### Calculated bulk modulus, volume per atom, transverse speed of sound and formation energy of crystals that contain gallium

For 8 crystals that contain gallium, the bulk modulus, volume per atom, transverse speed of sound and formation energy were calculated with r2SCAN using VASP 6.6.1. The results are given below.

<table>
<tr><th>crystal</th><th>bulk modulus (GPa)</th><th>volume per atom (Å³)</th><th>transverse speed of sound (km/s)</th><th>formation energy (eV/atom)</th></tr>
<tr><td>ScAlGa2O6 (R3)</td><td>221</td><td>9.92</td><td>4.5</td><td>-2.822</td></tr>
<tr><td>GaBiO3 (cubic perovskite)</td><td>202</td><td>11.51</td><td>3.4</td><td>-1.517</td></tr>
<tr><td>YSc2GaN4 (R-3m)</td><td>200</td><td>11.72</td><td>4.4</td><td>-1.587</td></tr>
<tr><td>Ba2GaOsO6 (Fm-3m)</td><td>174</td><td>12.88</td><td>3.4</td><td>-2.264</td></tr>
<tr><td>GaB2SbAs2 (P3m1)</td><td>97</td><td>18.20</td><td>3.7</td><td>0.055</td></tr>
<tr><td>GaAl3As4 (Pm)</td><td>76</td><td>22.85</td><td>3.3</td><td>-0.578</td></tr>
<tr><td>Ga4Sb3P (Pmm2)</td><td>60</td><td>26.46</td><td>2.7</td><td>-0.259</td></tr>
<tr><td>GaAuTe2 (I-42d)</td><td>54</td><td>30.02</td><td>1.7</td><td>-0.273</td></tr>
</table>

Where the transverse speed of sound is higher, the volume per atom is usually smaller. The tendency does not hold for GaB2SbAs2 and GaBiO3. The transverse speed of sound of GaB2SbAs2 is higher, 3.7 km/s against 3.4 km/s, but its volume per atom, 18.20 Å³, is larger than that of GaBiO3, 11.51 Å³. At 4.5 km/s, the transverse speed of sound of ScAlGa2O6 is the highest in the set. That of GaAuTe2, 1.7 km/s, is the lowest.